### Results for crystals of four elements: effective electron mass and band gap

The table lists the effective electron mass and band gap of 13 crystals of four elements. I calculated all values with PBEsol in VASP.

```
crystal              electron mass (mₑ)  band gap (eV)
Na6BrClO2 (Fm-3m)                  0.32           1.99
KNaGa2O4 (P-1)                     0.30           2.97
HfSi3Ge2N8 (Cc)                    0.42           2.99
AlGa3SbAs3 (Cm)                    0.04           0.33
Mg2Zn2Te3S (Pmm2)                  0.15           1.06
Mg4Te2SeS (Aem2)                   0.19           2.08
SrLiAl3P4 (P-43m)                  0.21           1.39
CsNbWO6 (Imma)                     0.79           2.79
TaNb3Ga4O16 (I-42m)                0.54           1.81
ScHf2AuO6 (Pmm2)                   0.42           1.42
CaCdBi4O12 (Pm)                    0.57           0.34
AlGa2BN4 (Cm)                      0.31           2.82
CsKPtC2 (P2/c)                     0.32           1.07
```

Of the crystals in the table, CsNbWO6 has the largest effective electron mass, at 0.79 mₑ, and AlGa3SbAs3 has the smallest effective electron mass, at 0.04 mₑ. In this table, the band gap and the effective electron mass show no clear relation. As a rule, PBEsol gives band gaps smaller than those found by measurement.